The table lists 9 crystals of four elements together with their degrees of spin polarisation near the Fermi level, as calculated with HSE06 in the unnamed code. Before these calculations, we relaxed all structures with r2SCAN. We did not calculate the mean atomic mass. It is simply worked out from the formula.

| crystal | structure | mean atomic mass (u) | degree of spin polarisation (%) |
|---|---|---|---|
| SrYFe2O5 | P4/mmm | 40.9 | 100 |
| Ba2FePbO6 | Fm-3m | 63.4 | 100 |
| K2HfRuO6 | Fm-3m | 45.4 | 100 |
| Ba2FeBiO6 | Fm-3m | 63.5 | 59 |
| TiTaCN | P-6m2 | 63.7 | 42 |
| MnPbPF | P4/nmm | 78.0 | 38 |
| ZrNbV2N4 | P4/mmm | 42.8 | 32 |
| SrMnPF | P4/nmm | 48.1 | 31 |
| CaMnPF | P4/nmm | 36.2 | 15 |

Averaged over the 4 crystals that contain oxygen, the degree of spin polarisation near the Fermi level is 90 %. The other crystals average 32 %. Knowing the degree of spin polarisation near the Fermi level of a crystal in this table tells us little about its mean atomic mass.